Computed mean nearest-neighbour distance, maximum zone-centre phonon frequency without LO shift and formation energy for crystals of space group I4/mmm

Using MACE 0.3.16 and MACE-MPA-0, we obtained the mean nearest-neighbour distance, maximum zone-centre phonon frequency without LO shift and formation energy of 10 crystals of space group I4/mmm, listed in the table that follows.

\begin{tabular}{lrrr}
\hline
crystal & mean nearest-neighbour distance (Å) & max. phonon at Γ, no LO shift (cm⁻¹) & formation energy (eV/atom) \\
\hline
AlPd8 & 2.7390 & 204.3 & -0.302 \\
Y2MgO4 & 2.0484 & 808.0 & -3.216 \\
Hf4VC5 & 2.2148 & 714.2 & -0.822 \\
TiTaGe & 2.6631 & 246.6 & -0.467 \\
Hf2W3N5 & 2.1690 & 557.5 & -0.726 \\
La2Ag2Si3O10 & 1.9308 & 902.8 & -2.500 \\
NbNi2Si2 & 2.3531 & 517.1 & -0.582 \\
Fe2Au3 & 2.7440 & 193.7 & 0.141 \\
Al3Fe4 & 2.5011 & 357.4 & -0.221 \\
Hf3Nb2S10 & 2.6619 & 274.0 & -1.008 \\
\hline
\end{tabular}

The maximum zone-centre phonon frequency without LO shift is highest for La2Ag2Si3O10 (902.8 cm⁻¹) and lowest for Fe2Au3 (193.7 cm⁻¹). The maximum zone-centre phonon frequency without LO shift and the mean nearest-neighbour distance largely run against each other here: a higher maximum zone-centre phonon frequency without LO shift usually comes with a smaller mean nearest-neighbour distance. One exception is given by Hf4VC5 and Hf2W3N5: the maximum zone-centre phonon frequency without LO shift is higher for Hf4VC5 (714.2 cm⁻¹) than for Hf2W3N5 (557.5 cm⁻¹), while the mean nearest-neighbour distance is larger for Hf4VC5 (2.2148 Å) than for Hf2W3N5 (2.1690 Å).